**Crystals of three elements: densities**

We calculated densities for 14 crystals of three elements with r2SCAN, using the unnamed plane-wave code, and put the results in the table below. Just to be clear, the mean atomic mass comes from the formula, not from the calculations.

<table>
<tr><th>crystal</th><th>structure</th><th>mean atomic mass (u)</th><th>density (g/cm³)</th></tr>
<tr><td>SrAl2Si2</td><td>P-3m1</td><td>39.55</td><td>2.9</td></tr>
<tr><td>GaIn2N3</td><td>I-4m2</td><td>56.90</td><td>6.7</td></tr>
<tr><td>Hg3BN3</td><td>P4/mmm</td><td>93.51</td><td>10.7</td></tr>
<tr><td>In2AuSb2</td><td>Aea2</td><td>134.03</td><td>8.7</td></tr>
<tr><td>TiTa3C4</td><td>Pm-3m</td><td>79.85</td><td>12.2</td></tr>
<tr><td>Co4Si3Ge</td><td>R3</td><td>49.08</td><td>7.5</td></tr>
<tr><td>Al4GaIr5</td><td>P4/mmm</td><td>113.88</td><td>14.0</td></tr>
<tr><td>Zn2AgAu</td><td>Heusler</td><td>108.90</td><td>11.7</td></tr>
<tr><td>InNiCu2</td><td>F-43m</td><td>75.15</td><td>9.3</td></tr>
<tr><td>Hf4Ti3N7</td><td>R-3m</td><td>68.26</td><td>10.6</td></tr>
<tr><td>Ti2Al5Ag</td><td>Amm2</td><td>42.31</td><td>4.4</td></tr>
<tr><td>GePb2C</td><td>Pmn2_1</td><td>124.76</td><td>8.4</td></tr>
<tr><td>ScTaRu2</td><td>Heusler</td><td>107.01</td><td>11.2</td></tr>
<tr><td>VMoN2</td><td>Pnnm</td><td>43.73</td><td>7.8</td></tr>
</table>

In most cases, a crystal with a higher mean atomic mass also has a higher density. In2AuSb2 and TiTa3C4 don't follow the trend. The mean atomic mass of In2AuSb2 is 134.03 u, that of TiTa3C4 79.85 u, yet In2AuSb2 has the lower density: 8.7 g/cm³ against 12.2 g/cm³. For In2AuSb2, the heavier atoms would point to a higher density, but they are spread out more, 25.4 Å³ per atom versus 10.9 Å³ for TiTa3C4. With density being mean atomic mass over volume per atom, that makes In2AuSb2 the less dense one. Of all the crystals listed, Al4GaIr5 comes out with the highest density, 14.0 g/cm³, while SrAl2Si2 has the lowest, 2.9 g/cm³.